### Table of outward shift of the neighbours and maximum shift of a host atom for nitrogen vacancies

Here are 13 nitrogen vacancies. The outward shift of the neighbours and maximum shift of a host atom in each row come from PET-OMat-S calculations run in UPET 0.3.1.

| crystal | crystal structure | defect | mean outward shift of neighbours (Å) | max. shift of a host atom (Å) |
|---|---|---|---|---|
| GaN | R-3m | N vacancy, cell of 27 atoms | -0.35 | 0.35 |
| Ge4SN4O | Cm | N vacancy (site 2 of 2), cell of 29 atoms | -0.07 | 0.21 |
| Si5GeN8 | Pm | N vacancy (site 1 of 8), cell of 27 atoms | -0.04 | 0.10 |
| Al6GaBN8 | P-42m | N vacancy (next to 3 Al and 1 Ga), cell of 31 atoms | -0.02 | 0.07 |
| PaN | rock salt | N vacancy, cell of 31 atoms | 0.00 | 0.01 |
| HfN | I4/mmm | N vacancy, −1% biaxial strain in the (001) plane, cell of 31 atoms | 0.00 | 0.03 |
| HfMoCN | P3m1 | N vacancy, cell of 35 atoms | 0.02 | 0.03 |
| Hf3InN4 | Pm-3m | N vacancy (next to 6 Hf), cell of 31 atoms | 0.02 | 0.02 |
| ZrN | rock salt | N vacancy, cell of 31 atoms | 0.06 | 0.06 |
| Sc4AlN5 | R-3m | N vacancy (site 2 of 3), cell of 39 atoms | 0.06 | 0.06 |
| ZrHf3C2N2 | Pm | N vacancy (next to 5 Hf and 1 Zr), cell of 31 atoms | 0.06 | 0.07 |
| Y3Sc4GaN8 | Pmmm | N vacancy (next to 2 Sc and 4 Y), cell of 31 atoms | 0.06 | 0.15 |
| ZrSi2Ge3N8 | R-3m | N vacancy (next to 1 Si), cell of 27 atoms | 0.07 | 0.34 |

Sorting by maximum shift of a host atom does not bring the outward shift of the neighbours into any clear order. The maximum shift of a host atom ranges from 0.01 Å for the N vacancy in PaN up to 0.35 Å for the N vacancy in GaN. Of the crystals here, 3 contain germanium. The maximum shift of a host atom averages 0.22 Å among them and 0.08 Å among the rest.